## Crystals of four elements, with calculated densities of states near the Fermi level

The table below lists densities of states near the Fermi level for 19 crystals of four elements, calculated with revPBE in SIESTA. Structural relaxation had been carried out earlier with LDA, not with the method of these calculations. The mean atomic mass in the table is not a result of the calculations. It follows directly from the chemical formula.

| crystal | mean atomic mass (u) | DOS within 0.2 eV of the Fermi level (states/eV per atom) |
|---|---|---|
| Fe2CoNiB2 (Fmm2) | 42 | 0.907 |
| Cs2Co3SN2 (P6/mmm) | 63 | 0.901 |
| Fe3CoNiPt (P3m1) | 80 | 0.762 |
| LuCoTeSe (P3m1) | 110 | 0.718 |
| MgSc4Al2Cd (R-3m) | 46 | 0.690 |
| HfWCN (Pmn2_1) | 97 | 0.649 |
| ZrWSiN (R3m) | 79 | 0.610 |
| HfTiFe2O6 (R3) | 43 | 0.523 |
| HfTiPd2O6 (R3) | 54 | 0.487 |
| HfTi2N2O (I4mm) | 53 | 0.462 |
| La2TiGaO6 (P4/mmm) | 49 | 0.425 |
| RuWCN (Pmn2_1) | 78 | 0.401 |
| La2ScTiO6 (P4/mmm) | 47 | 0.384 |
| La2TiFeO6 (P4/mmm) | 48 | 0.380 |
| La2TiRuO6 (P4/mmm) | 52 | 0.245 |
| PdIrSiGe (Pm) | 100 | 0.192 |
| VWCN (Pmn2_1) | 65 | 0.136 |
| NbWCN (Pmn2_1) | 76 | 0.126 |
| TaWCN (Pmn2_1) | 98 | 0.088 |

Of all entries, Fe2CoNiB2 has the highest density of states near the Fermi level (0.907 states/eV per atom) and TaWCN the lowest (0.088 states/eV per atom). The values of the mean atomic mass and of the density of states near the Fermi level appear unrelated in this table. HfWCN and TaWCN have nearly the same mean atomic mass (97 u and 98 u) but clearly different values of density of states near the Fermi level (0.649 states/eV per atom and 0.088 states/eV per atom).